## Table of formation energy, Fermi velocity and volume per atom for crystals of space group P-3m1 that contain palladium

The table below lists the formation energy, Fermi velocity and volume per atom of 12 crystals of space group P-3m1 that contain palladium, all calculated with PBE in VASP.

| crystal | formation energy (eV/atom) | mean Fermi velocity (×10⁵ m/s) | volume per atom (Å³) |
|---|---|---|---|
| NiPdSn2 | -0.370 | 7.061 | 19.12 |
| PdPtTe2 | -0.290 | 5.571 | 22.19 |
| CuPdSn2 | -0.267 | 9.865 | 20.01 |
| NiPdBi2 | -0.160 | 6.457 | 21.60 |
| FePd2 | -0.063 | 4.210 | 14.44 |
| CuPd | -0.036 | 5.414 | 13.85 |
| PdPt | 0.031 | 2.722 | 15.52 |
| CoPd | 0.050 | 3.700 | 13.33 |
| Ni2Pd | 0.067 | 2.488 | 12.60 |
| NiPd | 0.081 | 1.962 | 13.38 |
| Fe2Pd | 0.081 | 2.593 | 13.38 |
| Mn2Pd | 0.158 | 3.015 | 14.77 |

If you compare two crystals from the table, the one with the larger volume per atom usually also has the higher Fermi velocity. An example that breaks the trend is PdPt, which has a larger volume per atom than CuPd (15.52 Å³ and 13.85 Å³) but a Fermi velocity that is lower (2.722 ×10⁵ m/s and 5.414 ×10⁵ m/s).

We see the same kind of deviation for PdPtTe2 relative to NiPdSn2. Its volume per atom is larger (22.19 Å³, compared with 19.12 Å³ for NiPdSn2), and still its Fermi velocity is lower, at 5.571 ×10⁵ m/s as opposed to 7.061 ×10⁵ m/s. Sorted from the largest volume per atom to the smallest volume per atom, the list starts with PdPtTe2 at 22.19 Å³ and ends with Ni2Pd at 12.60 Å³.